# Comparing crystals of space group I-42m that contain oxygen by density and minimum optical phonon frequency

This page gives calculated density and minimum optical phonon frequency for 12 crystals of space group I-42m that contain oxygen. The calculations were done in MACE at the MACE-MPA-0 level.

```
crystal    density (g/cm³)  min. optical phonon at Γ (cm⁻¹)
SrLaTi2O6              5.6                              -41
SrZr2PbO6              6.6                              -92
HfTiSn2O8              7.2                             -105
SrCaTi2O6              4.5                             -114
SrCaHf2O6              7.1                             -127
KHf2SbO6               7.5                             -146
KGe2BiO6               7.1                             -155
Zr2InAgO6              6.2                             -173
RbScTa2O6              7.7                             -193
BaAl2SnO6              5.9                             -203
LaSc2FeO6              5.1                             -238
MgHfAl2O6              6.1                             -299
```

There is no clear pattern linking the minimum optical phonon frequency to the density in this table. Zr2InAgO6 and MgHfAl2O6 have nearly the same density (6.2 g/cm³ and 6.1 g/cm³), but clearly different minimum optical phonon frequencies (-173 cm⁻¹ and -299 cm⁻¹). The highest density in the table belongs to RbScTa2O6 (7.7 g/cm³), the lowest density to SrCaTi2O6 (4.5 g/cm³). Looking at the 4 crystals that contain hafnium, their density averages 7.0 g/cm³. The other crystals average 6.1 g/cm³. The table lists imaginary phonon frequencies as negative values. Any of those means this form of the structure is not stable.